This entry collects the mean nearest-neighbour distance, band gap and Fermi velocity of 9 crystals that contain hafnium. The values are results of rSCAN calculations performed with GPAW. The values of mean atomic mass are taken from the formula of each crystal and were not calculated.

| crystal | mean nearest-neighbour distance (Å) | mean atomic mass (u) | band gap (eV) | mean Fermi velocity (×10⁵ m/s) |
|---|---|---|---|---|
| LuHf (WC type) | 3.24 | 177 | 0.00 | 3.1 |
| ZrHf (WC type) | 3.15 | 135 | 0.00 | 3.9 |
| HfRu (CsCl type) | 2.80 | 140 | 0.00 | 7.3 |
| HfInCu2 (Heusler) | 2.75 | 105 | 0.00 | 7.7 |
| HfS (NiAs type) | 2.61 | 105 | 0.00 | 5.2 |
| HfN (rock salt) | 2.26 | 96 | 0.00 | 11.0 |
| HfTaC2 (R-3m) | 2.26 | 96 | 0.00 | 7.9 |
| HfC2 (P6/mmm) | 2.06 | 68 | 0.00 | 9.4 |
| HfH2 (fluorite) | 2.04 | 60 | 0.00 | 2.9 |

In general, a higher mean atomic mass is accompanied by a larger mean nearest-neighbour distance, though the relation is not strict. Compare HfRu and ZrHf: the mean atomic mass is higher for HfRu (140 u against 135 u), whereas the mean nearest-neighbour distance of HfRu is smaller (2.80 Å against 3.15 Å). This does not follow the tendency.